Results for crystals of space group R3m: mean nearest-neighbour distance, formation energy and density

Calculated values of mean nearest-neighbour distance, formation energy and density are given below for 13 crystals of space group R3m. All calculations were performed with MACE-MPA-0+D3(BJ) in MACE.

```
crystal     mean nearest-neighbour distance (Å)  formation energy (eV/atom)  density (g/cm³)
InSbSe3                                   2.771                       -0.43              6.2
BiSbS3                                    2.734                       -0.41              5.7
ZnSnTe2                                   2.692                       -0.21              5.8
GaIn4As5                                  2.595                       -0.19              5.4
Al4GaSb4P                                 2.559                       -0.14              4.3
Ga2In2TeS3                                2.515                       -0.52              4.8
CuSiSbS                                   2.273                       -0.17              4.8
CuSiAsS                                   2.214                       -0.31              4.4
CuSiPS                                    2.174                       -0.38              3.7
ScZn3InO6                                 2.012                       -2.02              5.4
Al2O3                                     1.872                       -3.15              3.7
SiGeSn2O8                                 1.717                       -1.79              2.7
RbNaCl2O8                                 1.690                       -0.80              2.5
```

Crystals with a higher density mostly have a larger mean nearest-neighbour distance as well. Not all crystals follow this pattern. For ScZn3InO6, the density is 5.4 g/cm³ and thus higher than the 4.3 g/cm³ of Al4GaSb4P, while the mean nearest-neighbour distance of ScZn3InO6 (2.012 Å) is smaller than that of Al4GaSb4P (2.559 Å). Averaged over the 4 crystals that contain oxygen, the density is 3.6 g/cm³. The remaining crystals average 5.0 g/cm³. The density increases steadily down the group in the series CuSiPS 3.7 g/cm³, CuSiAsS 4.4 g/cm³, CuSiSbS 4.8 g/cm³, in which only one element is varied. The density is highest for InSbSe3 and lowest for RbNaCl2O8, with values of 6.2 g/cm³ and 2.5 g/cm³ respectively.